Below are the formation energy, elastic constant C44, density and Poisson's ratio for 17 crystals of three elements, calculated with MACE-MPA-0 as implemented in MACE.

\begin{tabular}{lrrrrr}
\hline
crystal & structure & formation energy (eV/atom) & C44 (GPa) & density (g/cm³) & Poisson's ratio \\
\hline
Zr2NbO6 & P-3m1 & -3.12 & 148.57 & 6.16 & 0.344 \\
Sc6In2O & Fm-3m & -0.96 & 61.52 & 4.65 & 0.235 \\
LaAsO4 & I4\_1/amd & -2.56 & 39.57 & 4.99 & 0.354 \\
Cs6I4O & R-3c & -1.54 & 4.34 & 3.87 & 0.272 \\
Y3In2N5 & R-3m & -0.93 & 69.11 & 6.68 & 0.269 \\
Mg3FeS8 & R-3 & -0.74 & 43.08 & 3.01 & 0.251 \\
NbNiMo2 & Heusler & 0.23 & 76.54 & 9.48 & 0.431 \\
Al2PtIr & P4/mmm & -0.94 & 77.07 & 12.88 & 0.343 \\
CsBiO2 & R-3m & -1.35 & 23.34 & 7.52 & 0.279 \\
HfVNi6 & P-6m2 & -0.34 & 69.70 & 10.00 & 0.314 \\
AlInPt6 & P4/mmm & -0.54 & 87.40 & 17.14 & 0.356 \\
LiGaS2 & P3m1 & -0.92 & 19.10 & 2.82 & 0.291 \\
Nb2CoIr & P4/mmm & -0.28 & 67.19 & 11.84 & 0.362 \\
Ta2MoN3 & P3 & -0.79 & 77.95 & 12.43 & 0.373 \\
HfWSi & I4mm & -0.26 & 63.00 & 13.12 & 0.343 \\
NbV4N5 & R-3m & -1.02 & 129.17 & 6.77 & 0.339 \\
LiAlGe & half-Heusler & -0.26 & 34.12 & 3.29 & 0.259 \\
\hline
\end{tabular}

- The Poisson's ratio spans from 0.235 for Sc6In2O up to 0.431 for NbNiMo2.
- Crystals with a higher density tend to have a higher Poisson's ratio as well, though the trend is not strict.
- The trend breaks for HfVNi6 relative to LaAsO4, where a higher density (10.00 g/cm³ rather than 4.99 g/cm³) comes with a Poisson's ratio that is lower, namely 0.314 rather than 0.354.
- Taking only the 4 crystals that contain niobium, the average Poisson's ratio is 0.369, compared with 0.303 for those that do not.